What we had here were 14 point defects in crystals that contain germanium, and for each of them we calculated the maximum atomic spin moment and gap between filled and empty levels with r2SCAN, using VASP.

| crystal | crystal structure | defect | max. spin moment of an atom (μB) | gap between filled and empty levels (eV) |
|---|---|---|---|---|
| Co4SiGe3 | R3 | 25% Fe, −1% biaxial strain in the (0001) plane | 1.23 | 0.000 |
| Si2Ge3SnN8 | Pm | C-doped, cell of 28 atoms | 0.41 | 1.101 |
| CaGe2O5 | Pbam | B-doped, cell of 32 atoms | 0.42 | 0.902 |
| Zr3GeO8 | I-42m | Lu-doped, cell of 24 atoms | 0.10 | 0.000 |
| BaLi2GeS4 | I-42m | Ba vacancy, cell of 31 atoms | 0.14 | 0.000 |
| Mg14Ge5O24 | Pbam | Mg vacancy (site 6 of 6), cell of 85 atoms | 0.49 | 0.163 |
| GeTe | R3m | 12.5% Cr | 3.92 | 0.000 |
| GeSnO4 | Pc | Al-doped, cell of 24 atoms | 0.43 | 0.558 |
| Si5GeN8 | I-4 | Bi-doped, cell of 56 atoms | 0.15 | 0.643 |
| Ge2SnN4 | P2_1/m | Ge vacancy (site 1 of 2), cell of 27 atoms | 0.64 | 0.460 |
| Li2GePbS4 | I-42m | Sb-doped, cell of 32 atoms | 0.13 | 0.107 |
| TlGeI3 | Cmcm | Ge-on-I antisite (site 2 of 2), cell of 30 atoms | 0.20 | 0.477 |
| Si3Ge2SnN8 | Pm | In-doped, cell of 28 atoms | 0.35 | 0.000 |
| ZnGeO3 | Pnma | In-doped, cell of 40 atoms | 0.08 | 0.000 |

The largest maximum atomic spin moment in the table belonged to GeTe with 12.5% Cr (3.92 μB), and the smallest maximum atomic spin moment belonged to In-doped ZnGeO3 (0.08 μB). Here maximum atomic spin moment did not follow gap between filled and empty levels in either direction in any clear way.